**Results: substitution energy and distance to the site's neighbours of titanium-doped crystals**

This section reports the substitution energy and distance to the site's neighbours of 11 titanium-doped crystals. The values were calculated with SevenNet, using SevenNet-0.

| crystal | crystal structure | defect | substitution energy (eV) | mean distance to neighbours (Å) |
|---|---|---|---|---|
| Zr2CN | R-3m | Ti-doped, cell of 28 atoms | 0.3 | 2.2901 |
| AlGa2In2P5 | R3m | Ti-doped, cell of 30 atoms | -1.0 | 2.3779 |
| TaWN2 | Pmm2 | Ti-doped, cell of 32 atoms | -1.5 | 2.1998 |
| GaInSbAs | R3m | Ti-doped, cell of 28 atoms | -0.2 | 2.5457 |
| HfSe2 | – | Ti-doped, sheet, cell of 36 atoms | 0.8 | 2.6122 |
| ZrHfO4 | P-4m2 | Ti-doped, cell of 24 atoms | 1.0 | 1.8966 |
| Sc3In2N5 | Immm | Ti-doped, cell of 30 atoms | 1.1 | 2.1981 |
| YInN2 | Imm2 | Ti-doped, cell of 32 atoms | 1.0 | 2.2328 |
| YSc2N3 | Pmmm | Ti-doped, cell of 24 atoms | -0.3 | 2.1844 |
| BiSbTe2Se | – | Ti-doped, sheet, cell of 20 atoms | -1.7 | 2.7186 |
| Sc2GaInN4 | I4/mmm | Ti-doped, cell of 32 atoms | -2.8 | 2.1782 |

No tendency linking the substitution energy to the distance to the site's neighbours could be identified from these data. The 3 crystals that contain gallium have a mean substitution energy of -1.3 eV, against 0.1 eV for the rest. Of the crystals listed, Ti-doped Sc3In2N5 has the highest substitution energy, 1.1 eV, and Ti-doped Sc2GaInN4 has the lowest substitution energy, -2.8 eV. Only neutral defects are treated, and atoms added or removed are exchanged with the pure elements.